The table lists the density of states near the Fermi level, defect formation energy and maximum shift of a host atom of 9 selenium vacancies in crystals that contain selenium, calculated with rev-vdW-DF2 in VASP 6.6.1.

```
crystal      crystal structure                                               defect  DOS within 0.4 eV of the Fermi level (states/eV per atom)  defect formation energy (eV)  max. shift of a host atom (Å)
TaMoSe4                  P-6m2          Se vacancy (next to 3 Ta), cell of 23 atoms                                                      0.230                           2.6                          0.380
NbWSe3S                   P3m1           Se vacancy (site 2 of 3), cell of 23 atoms                                                      0.474                           3.4                          0.062
ZrHfTeSe3                 P3m1           Se vacancy (site 3 of 3), cell of 23 atoms                                                      0.445                           3.7                          0.086
Nb2W2Te3Se5               P3m1           Se vacancy (site 5 of 5), cell of 35 atoms                                                      0.428                           2.8                          0.141
NbMoSe4                  P-6m2          Se vacancy (next to 3 Mo), cell of 23 atoms                                                      0.520                           3.3                          0.040
TaW3Se8                   Pmm2           Se vacancy (site 3 of 4), cell of 23 atoms                                                      0.211                           2.8                          0.232
Hf3Te3Se2S                P3m1           Se vacancy (site 1 of 2), cell of 35 atoms                                                      0.363                           4.0                          0.048
ScGeSbSe4                  R3m          Se vacancy (next to 3 Ge), cell of 27 atoms                                                      0.358                           2.4                          0.129
NbW2MoSe8                 Pmm2  Se vacancy (next to 2 Mo and 1 W), cell of 23 atoms                                                      0.353                           3.2                          0.060
```

At the top of the range in maximum shift of a host atom stood the Se vacancy in TaMoSe4 with 0.380 Å, and at the bottom the Se vacancy in NbMoSe4 with 0.040 Å. Crystals with a larger maximum shift of a host atom mostly had a lower defect formation energy. This did not hold for the Se vacancy in ZrHfTeSe3 and the Se vacancy in NbMoSe4. The Se vacancy in ZrHfTeSe3 had a larger maximum shift of a host atom (0.086 Å, against 0.040 Å for the Se vacancy in NbMoSe4), and yet its defect formation energy was higher: 3.7 eV against 3.3 eV. Across the table, the 4 crystals that contain niobium had a mean maximum shift of a host atom of 0.076 Å, and the others one of 0.175 Å. The defects were neutral, and their energies were for atoms exchanged with the pure elements.